For 18 crystals that contain scandium, the table gives the density of states near the Fermi level and density as we calculate them with rSCAN, using VASP.

```
crystal       structure  DOS within 0.2 eV of the Fermi level (states/eV per atom)  density (g/cm³)
Sc3AlC            Pm-3m                                                      0.133             3.16
MgSc2C2           P-3m1                                                      0.046             3.44
ScNbN2Cl2         P-6m2                                                      0.768             3.76
Sc2PBr           P4/mmm                                                      1.147             4.45
Sc2GeTe2Se2        R-3m                                                      0.730             4.54
MgScZn2         Heusler                                                      0.336             4.77
ScNbBr2N2         P-6m2                                                      0.780             4.78
ScSe          rock salt                                                      0.609             5.05
MgScCu2         Heusler                                                      0.622             5.11
ScNi          CsCl type                                                      0.620             5.52
Sc3PbB            Pm-3m                                                      0.222             5.73
ScGa3        Cu3Au type                                                      0.416             6.26
MgScAg2         Heusler                                                      0.633             6.27
Sc3HfN4           Pm-3m                                                      0.140             6.76
ScTa              P-3m1                                                      1.095             9.10
ScRe2SiC           Cmcm                                                      0.434            10.20
MgScAu2         Heusler                                                      0.484            10.46
ScPt3        Cu3Au type                                                      0.665            16.55
```

For these crystals, the density tells us little about the density of states near the Fermi level: the two show no clear relation.

The results say nothing about whether all of these crystals can be made. Some of them exist only on paper.